For this report, 6 films that contain scandium were studied. Their density of states near the Fermi level and work function, as calculated with LDA in CP2K, are shown in the table.

\begin{tabular}{lrrrr}
\hline
crystal & crystal structure & film & DOS within 0.2 eV of the Fermi level (states/eV per atom) & work function (eV) \\
\hline
ScS(110) & – & 9 Å, Sc at the surface & 0.687 & 3.3 \\
Sc2Ni2Sn(100) & P4/mbm & 7.0 Å & 0.714 & 3.6 \\
Sc3CoC4(100) & Immm & 6.8 Å & 0.709 & 3.6 \\
YSc2Cu3(110) & – & 7 Å, Sc at the surface & 1.120 & 3.7 \\
ScCo2Sn3(101) & – & 8 Å, Sc at the surface & 0.772 & 4.0 \\
ScZr2(111) & – & 8 Å, Zr at the surface & 2.162 & 4.6 \\
\hline
\end{tabular}

Looking at the density of states near the Fermi level, the two ends of the range are ScZr2(111) with 2.162 states/eV per atom and ScS(110) with 0.687 states/eV per atom. The work function and the density of states near the Fermi level seem to follow each other: in most cases, a crystal with a larger work function also has a higher density of states near the Fermi level. An exception is ScCo2Sn3(101): its work function is larger than that of YSc2Cu3(110) (4.0 eV against 3.7 eV), yet its density of states near the Fermi level is lower (0.772 states/eV per atom against 1.120 states/eV per atom).